**Calculated formation energy, band gap and lattice parameter a for crystals of space group I4mm that contain oxygen**

The table below lists formation energy, band gap and lattice parameter a for 7 crystals of space group I4mm that contain oxygen, calculated with PW91 in SIESTA.

| crystal | formation energy (eV/atom) | band gap (eV) | a (Å) |
|---|---|---|---|
| HfWO5 | -2.7007 | 1.446 | 5.3229 |
| TiWO5 | -2.4827 | 0.669 | 5.1812 |
| NbWO5 | -2.3533 | 0.000 | 5.2908 |
| VWO5 | -2.2317 | 0.000 | 5.1269 |
| BaSrTi2O6 | -3.2908 | 1.794 | 5.6154 |
| WGeO5 | -1.6624 | 1.702 | 5.1314 |
| WMoO5 | -1.9913 | 0.000 | 5.2690 |

Broadly, a larger lattice parameter a comes with a lower formation energy in this table, although the pattern is not strict. Compare NbWO5 and TiWO5: lattice parameter a 5.2908 Å and 5.1812 Å, formation energy -2.3533 eV/atom and -2.4827 eV/atom. Here the crystal with the larger lattice parameter a has the higher formation energy, against the trend. The largest lattice parameter a in the table belongs to BaSrTi2O6 (5.6154 Å), the smallest to VWO5 (5.1269 Å). Band gaps calculated with PW91 are usually smaller than measured ones.